## Films with (001) faces: electron affinity, ionisation energy and band gap

Below are 8 films with (001) faces. The columns give their electron affinity, ionisation energy and band gap. These values come from PBE calculations in CP2K. All structures had been relaxed with LDA before this step.

| crystal | crystal structure | film | electron affinity (eV) | ionisation energy (eV) | band gap (eV) |
|---|---|---|---|---|---|
| TiO2(001) | I4_1/amd | 14.2 Å | 4.7 | 6.1 | 1.46 |
| AlGaInN3(001) | P2_1 | 4.9 Å | 4.4 | 5.8 | 1.35 |
| AgTcO4(001) | I4_1/a | 11.1 Å | 5.7 | 6.8 | 1.13 |
| SiO2(001) | P4_12_12 | 8.6 Å | 4.1 | 7.9 | 3.78 |
| MgTi2O5(001) | Cmcm | 9.9 Å | 3.8 | 6.1 | 2.29 |
| Na4Br2O(001) | I4/mmm | 14.5 Å | 2.0 | 4.2 | 2.20 |
| RuP4(001) | P-1 | 11.6 Å | 4.8 | 5.0 | 0.25 |
| PdAs2(001) | Pa-3 | 6.0 Å | 4.5 | 4.7 | 0.16 |

Crystals with a larger band gap mostly have a smaller electron affinity. This is a tendency, not a strict rule. An exception: AgTcO4(001) has a band gap of 1.13 eV, above the 0.16 eV of PdAs2(001). Its electron affinity, 5.7 eV, is larger than the 4.5 eV of PdAs2(001). Of all crystals here, SiO2(001) has the largest band gap. Its value is 3.78 eV. The smallest band gap is that of PdAs2(001), at 0.16 eV. Among the crystals here, 5 contain oxygen. For these, the band gap averages 2.17 eV. For all others it averages 0.59 eV.